For 12 point defects in crystals that contain arsenic, the table gives the change in volume per atom and distance to the site's neighbours. These are calculated values, obtained with PBEsol in VASP 6.6.1.

| crystal | crystal structure | defect | change in volume (%) | mean distance to neighbours (Å) |
|---|---|---|---|---|
| Ga6As5P | P3m1 | Zn-doped, cell of 36 atoms | -0.269 | 2.40 |
| AlBAs2 | P-4m2 | 16.7% Si | -1.098 | 2.35 |
| Ca4As2O | I4/mmm | 25% Sn | 4.382 | 3.23 |
| Al2InAsP2 | P3m1 | O-doped, cell of 24 atoms | -3.420 | 2.22 |
| TaNbAsP | Imm2 | 20% Sn | 2.068 | 2.70 |
| Ga5Sb3As2 | R3m | Te-doped, cell of 30 atoms | 0.966 | 2.71 |
| Li2Ga2InAs | P3m1 | Ge-doped, cell of 36 atoms | 0.100 | 2.73 |
| Al2B3As5 | R3m | C-doped, cell of 30 atoms | -4.925 | 1.80 |
| K2Mg2SbAs | C2/c | Te-doped, cell of 24 atoms | 2.743 | 2.97 |
| Al5GaAs2P4 | Cm | Sb-doped, cell of 36 atoms | 2.039 | 2.59 |
| In3SbAsP | Pm | Te-doped, cell of 24 atoms | 3.126 | 2.89 |
| Ga4As3P | Pm | 16.7% Ge | 0.039 | 2.42 |

The distance to the site's neighbours and the change in volume per atom tend to move in the same direction here, so crystals with a larger distance to the site's neighbours generally have a larger change in volume per atom. The trend does not hold for Ge-doped Li2Ga2InAs and TaNbAsP with 20% Sn. With 2.73 Å against 2.70 Å, Ge-doped Li2Ga2InAs has the larger distance to the site's neighbours, and still its change in volume per atom, at 0.100 %, is smaller than that of TaNbAsP with 20% Sn, at 2.068 %. Crystals that contain aluminium, 4 in this table, average -1.851 % in change in volume per atom, while the others average 1.644 %.